Calculated formation energy, volume per atom and net spin moment per atom of crystals of space group Pnma that contain platinum

Using VASP 6.6.1 with PBE+U, we calculated the formation energy, volume per atom and net spin moment per atom of 15 crystals of space group Pnma that contain platinum. Here are the numbers.

```
crystal     formation energy (eV/atom)  volume per atom (Å³)  net moment per atom (μB)
EuYPt                           −0.814                 27.82                      2.52
EuInPt                          −0.797                 24.54                      2.37
Gd3PtGe2                        −0.929                 24.42                      3.70
EuPtSn                          −0.872                 24.40                      2.38
EuCdPt                          −0.704                 24.34                      2.36
EuPtSb                          −0.957                 24.27                      0.00
GdTlPt                          −0.714                 23.47                      2.42
GdHgPt                          −0.800                 22.62                      2.42
EuGaPt                          −0.847                 21.84                      2.40
GdGaPt                          −1.044                 20.28                      2.42
GdPtGe                          −1.073                 20.19                      2.39
EuSc2PtSi3                      −0.850                 19.01                      1.04
GdPt2Ge                         −0.978                 18.92                      1.79
GdPt2Si                         −1.111                 18.07                      1.80
FePtBO4                         −1.713                 13.45                      0.00
```

The largest volume per atom in the table belongs to EuYPt (27.82 Å³), and the smallest to FePtBO4 (13.45 Å³). Broadly speaking, the crystals whose volume per atom is larger are also the ones whose formation energy is higher. For Gd3PtGe2 against GdHgPt it works the other way: the larger volume per atom belongs to Gd3PtGe2 (24.42 Å³ against 22.62 Å³), but the formation energy of Gd3PtGe2 is lower (−0.929 eV/atom against −0.800 eV/atom). Among the 7 crystals that contain europium, the mean volume per atom comes to 23.75 Å³. The other crystals reach a mean of 20.18 Å³.